# Films with (101) faces and their density of states near the Fermi level and net spin moment per atom

We have now calculated the density of states near the Fermi level and net spin moment per atom for 6 films with (101) faces, using PBEsol in FLEUR, and the results are collected in the table. The crystal structures were relaxed beforehand with PBE.

\begin{tabular}{lrrrr}
\hline
crystal & crystal structure & film & DOS within 0.2 eV of the Fermi level (states/eV per atom) & net moment per atom (μB) \\
\hline
CoPt(101) & P4/mmm & 13.1 Å & 1.218 & 1.159 \\
Mn2GaSn(101) & – & 9 Å, Sn at the surface & 0.665 & 1.325 \\
Mn2AlGa(101) & – & 9 Å, Al at the surface & 0.754 & 1.365 \\
MnGa(101) & – & 9 Å, Ga at the surface & 0.691 & 1.406 \\
Mn2GaHg(101) & – & 9 Å, Hg at the surface & 0.784 & 1.572 \\
FeNi(101) & P4/mmm & 10.3 Å & 0.903 & 1.681 \\
\hline
\end{tabular}

As far as this table goes, the density of states near the Fermi level and the net spin moment per atom look unrelated. Of the crystals in the table, CoPt(101) has the highest density of states near the Fermi level, at 1.218 states/eV per atom, and Mn2GaSn(101) the lowest, at 0.665 states/eV per atom.